Computed minimum direct gaps of crystals of space group R3 that contain nitrogen

I calculated the minimum direct gaps of 9 crystals of space group R3 that contain nitrogen with LDA in SIESTA, and the results are in the table below. The structures used here come from an earlier relaxation with PBEsol, not with the method used for these values. Unlike the other columns, the mean atomic mass was not calculated but taken from the formula.

| crystal | mean atomic mass (u) | minimum direct gap (eV) |
|---|---|---|
| Zr3Si3N8 | 33.6 | 2.3 |
| Sc2AlN3 | 26.5 | 2.1 |
| ScGa5N6 | 39.8 | 2.3 |
| Ga5InN6 | 45.6 | 1.5 |
| AlGa2N3 | 34.7 | 2.7 |
| Si3Ge3N8 | 29.6 | 3.2 |
| Hf3Si3N8 | 52.3 | 2.6 |
| AlGa5N6 | 38.3 | 2.4 |
| Y2AlN3 | 41.1 | 2.6 |

Comparing the mean atomic mass with the minimum direct gap, there is no clear relation between them for this set of crystals. Of all the crystals here, Si3Ge3N8 has the largest minimum direct gap (3.2 eV), while Ga5InN6 has the smallest (1.5 eV).